### Calculated density and mean nearest-neighbour distance for a set of crystals of three elements

Gathered in the table are 10 crystals of three elements, together with their density and mean nearest-neighbour distance as calculated with MACE 0.3.16 using MACE-MPA-0. Only the mean atomic mass is independent of the calculations, being determined by the formula alone.

<table>
<tr><th>crystal</th><th>density (g/cm³)</th><th>mean atomic mass (u)</th><th>mean nearest-neighbour distance (Å)</th></tr>
<tr><td>Co3Cu3Pt2 (P-4m2)</td><td>12.429</td><td>95</td><td>2.5864</td></tr>
<tr><td>InNiCu (P3m1)</td><td>8.977</td><td>79</td><td>2.5562</td></tr>
<tr><td>TiNiCu6 (Pmm2)</td><td>8.134</td><td>61</td><td>2.5422</td></tr>
<tr><td>Mn3SnC (P-4m2)</td><td>7.902</td><td>59</td><td>2.1437</td></tr>
<tr><td>Zn6Te5S (C2)</td><td>5.240</td><td>89</td><td>2.5525</td></tr>
<tr><td>SiGe5Sn2 (R3m)</td><td>5.087</td><td>79</td><td>2.5238</td></tr>
<tr><td>Sc6InN7 (Immm)</td><td>4.901</td><td>34</td><td>2.2445</td></tr>
<tr><td>AlBAs2 (P-4m2)</td><td>4.199</td><td>47</td><td>2.2349</td></tr>
<tr><td>Ga3InP4 (P-4m2)</td><td>4.168</td><td>56</td><td>2.4188</td></tr>
<tr><td>CaTiO3 (P4mm)</td><td>3.456</td><td>27</td><td>1.9642</td></tr>
</table>

- At one end of the range of densities stands Co3Cu3Pt2 with 12.429 g/cm³, at the other CaTiO3 with 3.456 g/cm³.
- Taken together, the entries show the density growing with the mean atomic mass in most cases, so that a higher mean atomic mass mostly goes with a higher density.
- One pair that goes against it is Zn6Te5S and TiNiCu6. Although Zn6Te5S has the higher mean atomic mass, 89 u compared with 61 u, its density of 5.240 g/cm³ is lower than the 8.134 g/cm³ of TiNiCu6.
- The lower density of Zn6Te5S compared with TiNiCu6, despite its heavier atoms, follows from the space those atoms occupy, which amounts to 28.1 Å³ per atom against 12.4 Å³.
- The comparison of SiGe5Sn2 with Mn3SnC also breaks the pattern: with 79 u against 59 u, SiGe5Sn2 has the higher mean atomic mass of the two, while its density (5.087 g/cm³) is lower than that of Mn3SnC (7.902 g/cm³).
- That SiGe5Sn2 is less dense than Mn3SnC even though its atoms are heavier is due to the room they take up, with a volume per atom of 25.7 Å³ compared with 12.4 Å³ for Mn3SnC.
- The 3 crystals that contain copper have a mean density of 9.847 g/cm³, compared with 4.993 g/cm³ for the remainder.